**Computed effective hole mass and minimum direct gap, crystals of space group Cmm2 that contain oxygen**

This table holds effective hole mass and minimum direct gap of 7 crystals of space group Cmm2 that contain oxygen, each computed with r2SCAN using VASP 6.6.1. Relaxation was done separately, with PBEsol, ahead of these calculations.

<table>
<tr><th>crystal</th><th>hole mass (mₑ)</th><th>minimum direct gap (eV)</th></tr>
<tr><td>SiGeSn2O8</td><td>1.51</td><td>2.1</td></tr>
<tr><td>TiSiSn2O8</td><td>1.62</td><td>2.5</td></tr>
<tr><td>Zr2TiSiO8</td><td>2.33</td><td>2.6</td></tr>
<tr><td>ZrSiSn2O8</td><td>1.68</td><td>2.7</td></tr>
<tr><td>ZrSi2GeO8</td><td>1.76</td><td>3.1</td></tr>
<tr><td>Si2GeSnO8</td><td>1.39</td><td>3.2</td></tr>
<tr><td>HfSi2GeO8</td><td>1.69</td><td>3.4</td></tr>
</table>

This table shows no consistent relation between the minimum direct gap and the effective hole mass. The minimum direct gap is largest for HfSi2GeO8 and smallest for SiGeSn2O8, at 3.4 eV and 2.1 eV.